Point defects in crystals that contain chlorine: gap between filled and empty levels and defect formation energy

We calculated the gap between filled and empty levels and defect formation energy of 11 point defects in crystals that contain chlorine with PBEsol, using VASP, and collected the results in the table below.

| crystal | crystal structure | defect | gap between filled and empty levels (eV) | defect formation energy (eV) |
|---|---|---|---|---|
| Cd2PCl | R3m | Cl-on-P antisite, cell of 28 atoms | 0.6 | −1.74 |
| Sr3AsCl3 | Pm-3m | Cl interstitial, cell of 29 atoms | 0.0 | −1.11 |
| K2BrCl | P4/mmm | Cl-on-Br antisite, cell of 32 atoms | 4.4 | −0.28 |
| Li5BrCl4 | I4/mmm | Br-on-Cl antisite (site 1 of 2), cell of 50 atoms | 5.7 | 0.43 |
| LaYCl6 | P-6 | O interstitial, cell of 25 atoms | 3.3 | 0.48 |
| CsAuCl3 | I4/mmm | O interstitial, cell of 31 atoms | 0.3 | 0.97 |
| Rb2CdCl4 | I4/mmm | Cd interstitial, cell of 36 atoms | 1.5 | 1.33 |
| Cu4BN2Cl | P4/mmm | Cl-on-N antisite, cell of 32 atoms | 0.0 | 2.08 |
| AlCl3 | – | Al-on-Cl antisite, sheet, cell of 32 atoms | 1.7 | 3.32 |
| LaTeCl | Pnma | Cl vacancy, cell of 23 atoms | 0.0 | 3.40 |
| BaClF | P4/nmm | Cl vacancy, cell of 23 atoms | 0.7 | 4.53 |

There is no obvious link between the defect formation energy and the gap between filled and empty levels here. The Cl vacancy in BaClF has the highest defect formation energy in the table, at 4.53 eV. The Cl-on-P antisite in Cd2PCl has the lowest defect formation energy, at −1.74 eV. The defects are neutral. Their energies are for atoms exchanged with the pure elements.